Listed below are 7 crystals of space group P3m1 that contain carbon with their bulk modulus, transverse speed of sound and lattice parameter a. All values were calculated with r2SCAN, using VASP.

| crystal | bulk modulus (GPa) | transverse speed of sound (km/s) | a (Å) |
|---|---|---|---|
| Si3C | 119.9 | 5.250 | 3.4042 |
| InSiCN | 175.7 | 4.347 | 3.2565 |
| Si5C | 108.9 | 5.393 | 3.5968 |
| AlSiCN | 217.6 | 6.989 | 3.0893 |
| GeSiC2 | 208.8 | 6.234 | 3.1592 |
| HfWC | 253.5 | 2.950 | 3.1098 |
| TiNb2SiC4 | 193.1 | 3.499 | 3.3346 |

Of the crystals listed, AlSiCN has the highest transverse speed of sound (6.989 km/s). The lowest belongs to HfWC (2.950 km/s). The lattice parameter a and the transverse speed of sound appear unrelated across this table.